**Crystals of two elements: formation energy, density and volume per atom**

This table gives calculated values of the formation energy, density and volume per atom for 9 crystals of two elements. The calculations were carried out with PET-OMAD-S+D3(BJ) in UPET 0.3.1. While the other quantities were calculated, the mean atomic mass is obtained simply from the formula.

\begin{tabular}{lrrrrr}
\hline
crystal & structure & mean atomic mass (u) & formation energy (eV/atom) & density (g/cm³) & volume per atom (Å³) \\
\hline
BeS & rock salt & 20.5 & -0.73 & 2.897 & 11.77 \\
BaCl2 & CdI2 type & 69.4 & -2.58 & 3.301 & 34.92 \\
SnCl4 & P2/c & 52.1 & -1.04 & 3.444 & 25.12 \\
Si3N4 & I-43d & 20.0 & -1.27 & 3.510 & 9.48 \\
CuCl & zinc blende & 49.5 & -0.38 & 4.601 & 17.86 \\
CdCl2 & fluorite & 61.1 & -0.99 & 4.648 & 21.83 \\
GaAs & Pa-3 & 72.3 & -0.17 & 5.989 & 20.05 \\
AgCl & rock salt & 71.7 & -0.43 & 6.156 & 19.33 \\
Ta3N5 & Cmcm & 76.6 & -1.18 & 10.179 & 12.50 \\
\hline
\end{tabular}

As a rule, though not without exceptions, the crystals whose density is higher are also those whose mean atomic mass is higher. A case that does not fit is that of CuCl and BaCl2. The density is 4.601 g/cm³ for CuCl and 3.301 g/cm³ for BaCl2, and the mean atomic mass is 49.5 u and 69.4 u, so the crystal with the higher density here has the lower mean atomic mass. Although its atoms are heavier, BaCl2 is the less dense of the two because they take up more room, with a volume per atom of 34.92 Å³ compared with 17.86 Å³ for CuCl. The crystals SnCl4 and Si3N4 have nearly the same density (3.444 g/cm³ and 3.510 g/cm³), but clearly different values of mean atomic mass (52.1 u and 20.0 u).